# Calculated density of states near the Fermi level and density of crystals of space group C2/m

This table collects calculated density of states near the Fermi level and density for 11 crystals of space group C2/m, obtained with PBE as implemented in GPAW 26.7.0.

```
crystal,DOS within 0.2 eV of the Fermi level (states/eV per atom),density (g/cm³)
Ti3Mo4,1.11,7.857
Cr2CuS4,0.48,4.559
AlBAs2,0.11,4.193
MnFe6,0.99,8.101
CoCu2Ag,0.86,9.162
Mg4ZnPd,0.28,3.987
Ni3Bi4,0.49,11.195
TaCu,0.74,13.059
MgZn2Cd2Te5,0.39,6.410
AlCo,0.69,5.870
CoRh,1.60,10.522
```

For density of states near the Fermi level, the extremes are CoRh with 1.60 states/eV per atom and AlBAs2 with 0.11 states/eV per atom. On the whole, the density of states near the Fermi level follows the density, with a higher density usually accompanied by a higher density of states near the Fermi level.

For Ni3Bi4 and Ti3Mo4, the tendency is reversed. Although Ni3Bi4 has the higher density (11.195 g/cm³ against 7.857 g/cm³), its density of states near the Fermi level of 0.49 states/eV per atom is lower than that of Ti3Mo4, 1.11 states/eV per atom. The 3 crystals that contain cobalt have a mean density of states near the Fermi level of 1.05 states/eV per atom, while the others average 0.57 states/eV per atom.